Density of states near the Fermi level, change in volume per atom, distance to the site's neighbours and substitution energy of point defects in crystals that contain nitrogen

The table below lists density of states near the Fermi level, change in volume per atom, distance to the site's neighbours and substitution energy for 11 point defects in crystals that contain nitrogen. All values were calculated with r2SCAN in the unnamed plane-wave code.

| crystal | crystal structure | defect | DOS within 0.4 eV of the Fermi level (states/eV per atom) | change in volume (%) | mean distance to neighbours (Å) | substitution energy (eV) |
|---|---|---|---|---|---|---|
| Ti2AlN | P6_3/mmc | Sn-doped, cell of 32 atoms | 0.415 | 2.0 | 2.57 | 4.419 |
| ZrHfN | Pmn2_1 | Nb-doped, cell of 24 atoms | 0.399 | -1.2 | 2.23 | 0.549 |
| Zr2HfTiN4 | P2/m | Pb-doped, cell of 32 atoms | 0.339 | 3.1 | 2.44 | 7.557 |
| Sr3MnN3 | P6_3/m | S-doped, cell of 28 atoms | 0.334 | 4.4 | 2.16 | -0.936 |
| TaWN2 | Pmm2 | Bi-doped, cell of 24 atoms | 0.329 | 4.1 | 2.46 | 6.446 |
| ZrN | rock salt | P-doped, cell of 32 atoms | 0.317 | 3.3 | 2.45 | 3.177 |
| NbMo3C2N2 | P3m1 | S-doped, +1.2% biaxial strain in the (0001) plane, cell of 32 atoms | 0.284 | 1.3 | 2.36 | 1.482 |
| Nb4N5 | I4/m | P-doped, cell of 36 atoms | 0.241 | 2.3 | 2.42 | 3.059 |
| Sc3GeN2 | P6_3/mmc | C-doped, cell of 36 atoms | 0.212 | 1.1 | 2.26 | 2.557 |
| Zr2CN | Pmmm | B-doped, +3% biaxial strain in the (100) plane, cell of 32 atoms | 0.206 | 0.6 | 2.36 | 2.505 |
| In5P3N2 | R3m | Pb-doped, cell of 30 atoms | 0.088 | 1.3 | 2.22 | 1.349 |

Crystals with a larger distance to the site's neighbours mostly have a higher substitution energy as well. It is a tendency, not a strict rule. Against this, Sn-doped Ti2AlN has a larger distance to the site's neighbours than Pb-doped Zr2HfTiN4 (2.57 Å against 2.44 Å). Its substitution energy, 4.419 eV, is lower than that of Pb-doped Zr2HfTiN4, 7.557 eV. Similar distance to the site's neighbours doesn't mean similar substitution energy here. Pb-doped Zr2HfTiN4 and P-doped ZrN have 2.44 Å and 2.45 Å for the first, and 7.557 eV and 3.177 eV for the second. The defect energies refer to exchange of atoms with the pure elements. The defects themselves are neutral.